Films with (110) faces that contain nitrogen: electron affinity, ionisation energy and band gap

We report here the electron affinity, ionisation energy and band gap of 17 films with (110) faces that contain nitrogen. Each value comes from a PBE calculation run in GPAW. Structural relaxation had been done separately, with PBEsol, prior to the calculations reported here.

| crystal | crystal structure | film | electron affinity (eV) | ionisation energy (eV) | band gap (eV) |
|---|---|---|---|---|---|
| Mg2BeSi3N6(110) | – | 10 Å, Be at the surface | 3.5 | 6.27 | 2.8 |
| GaN(110) | zinc blende | 4.9 Å | 4.2 | 5.57 | 1.3 |
| Mg2HgSi3N6(110) | – | 10 Å, Hg at the surface | 3.4 | 5.57 | 2.2 |
| InN(110) | zinc blende | 10.6 Å | 4.8 | 5.19 | 0.4 |
| Li4PC2N3(110) | Amm2 | 4.0 Å | 1.6 | 4.91 | 3.3 |
| B3P2N(110) | – | 10 Å, N at the surface | 4.1 | 4.75 | 0.7 |
| ScAlGaN3(110) | I4mm | 6.5 Å | 2.6 | 4.11 | 1.5 |
| Si2N2O(110) | – | 9 Å, N at the surface | 3.0 | 6.69 | 3.7 |
| GaAlN2(110) | – | 10 Å, Al at the surface | 3.6 | 4.37 | 0.8 |
| ZrNF(110) | half-Heusler | 7.3 Å | 2.0 | 5.21 | 3.2 |
| LiZnN(110) | half-Heusler | 10.3 Å | 3.0 | 3.67 | 0.6 |
| MgSiN2(110) | – | 10 Å, Mg at the surface | 2.6 | 5.31 | 2.7 |
| BC2N(110) | P222_1 | 10.2 Å | 5.1 | 5.46 | 0.3 |
| Mg2Si3GeN6(110) | – | 10 Å, Ge at the surface | 3.2 | 5.42 | 2.2 |
| InAlN2(110) | I-42d | 10.0 Å | 4.2 | 5.30 | 1.1 |
| BN(110) | – | 8 Å, B at the surface | 4.0 | 6.41 | 2.4 |
| Si4SbN3O2(110) | – | 9 Å, Sb at the surface | 4.3 | 4.94 | 0.7 |

At the upper end of the band gap column stands Si2N2O(110) with 3.7 eV. At the lower end stands BC2N(110) with 0.3 eV. The electron affinity and the band gap tend to move in opposite directions: a larger electron affinity usually comes with a smaller band gap. An exception is found in BN(110) and LiZnN(110). The electron affinity is 4.0 eV for BN(110) and 3.0 eV for LiZnN(110), so BN(110) has the larger electron affinity, while its band gap, 2.4 eV, is larger than that of LiZnN(110), 0.6 eV.